We calculated the mean nearest-neighbour distance, formation energy, density and density of states near the Fermi level of 16 crystals of space group Amm2 that contain molybdenum with PBEsol as implemented in VASP, and the table that follows reports the values obtained.

```
crystal      mean nearest-neighbour distance (Å)  formation energy (eV/atom)  density (g/cm³)  DOS within 0.2 eV of the Fermi level (states/eV per atom)
TiAl4Mo                                     2.66                      -0.298              4.6                                                      0.651
TiMoSi4                                     2.49                      -0.427              5.1                                                      0.625
Ti3Al4Mo3                                   2.54                      -0.233              5.8                                                      0.433
NbMoSi4                                     2.59                      -0.358              5.9                                                      0.597
IrMoO5                                      1.88                      -1.371              6.8                                                      0.266
Zr2Ru3MoSi3                                 2.52                      -0.793              8.2                                                      0.576
TaNbMoP3                                    2.49                      -0.951              8.5                                                      0.336
Co3Pd2MoSi3                                 2.33                      -0.520              8.6                                                      0.736
Al3NiPtMo                                   2.60                      -0.563              8.7                                                      0.686
WMoSi3Ge                                    2.60                      -0.411              8.8                                                      0.103
RuMo                                        2.67                       0.170             11.3                                                      1.098
Ag3Ru3Mo2                                   2.62                       0.377             11.4                                                      0.675
Hf3MoN2                                     2.13                      -1.173             12.9                                                      0.472
IrRu5WMo                                    2.67                      -0.149             14.6                                                      0.844
TaWMo                                       2.74                      -0.116             15.8                                                      0.461
TaCo3Ir3Mo                                  2.56                      -0.332             16.3                                                      0.722
```

The mean nearest-neighbour distance spans a range from 1.88 Å for IrMoO5 up to 2.74 Å for TaWMo. The formation energy and the mean nearest-neighbour distance broadly rise together: crystals whose formation energy is higher usually also have a larger mean nearest-neighbour distance. One pair that departs from this trend is Ti3Al4Mo3 and Al3NiPtMo. Although the formation energy of Ti3Al4Mo3 is higher (-0.233 eV/atom compared with -0.563 eV/atom), its mean nearest-neighbour distance of 2.54 Å is smaller than the 2.60 Å found for Al3NiPtMo.